## Computed elastic constant C44 and shear modulus in crystals of space group I-4

For 10 crystals of space group I-4, the elastic constant C44 and shear modulus were calculated with PET-MAD-S 1.6 in UPET, and the results are collected in the table. The mean atomic mass follows from the formula alone and does not come from the calculations.

```
crystal     C44 (GPa)  shear modulus (GPa)  mean atomic mass (u)
AlInCdTe4        22.4                16.04                 109.2
BeSn2PbAs4        0.6                 3.85                  94.2
Zn5Te4Se         33.6                25.11                  91.6
ZnCdSn2As4       37.1                26.99                  89.4
HgAl2Se4         31.7                21.69                  81.5
Ag2HgGeS4        19.3                13.46                  77.2
CaAlGaSe4        18.4                12.30                  64.7
ZnCdCl4           7.5                 3.10                  53.3
GaAg2BS4         14.4                18.37                  53.1
MgGa2GeN4       148.5               104.72                  36.6
```

- Of the crystals in the table, MgGa2GeN4 has the highest shear modulus at 104.72 GPa, and ZnCdCl4 has the lowest, at 3.10 GPa.
- On the whole, the shear modulus and the elastic constant C44 rise together: where the shear modulus is higher, the elastic constant C44 is mostly higher too.
- GaAg2BS4 and Ag2HgGeS4 go against this tendency. The shear modulus of GaAg2BS4 is higher (18.37 GPa against 13.46 GPa), while its elastic constant C44 is lower: 14.4 GPa against 19.3 GPa.
- Of the crystals listed, 3 contain gallium. Their mean shear modulus is 45.13 GPa, while that of the others is 15.75 GPa.

Not all of these crystals have necessarily been made. Such calculations cannot tell which can be, and some exist only on paper.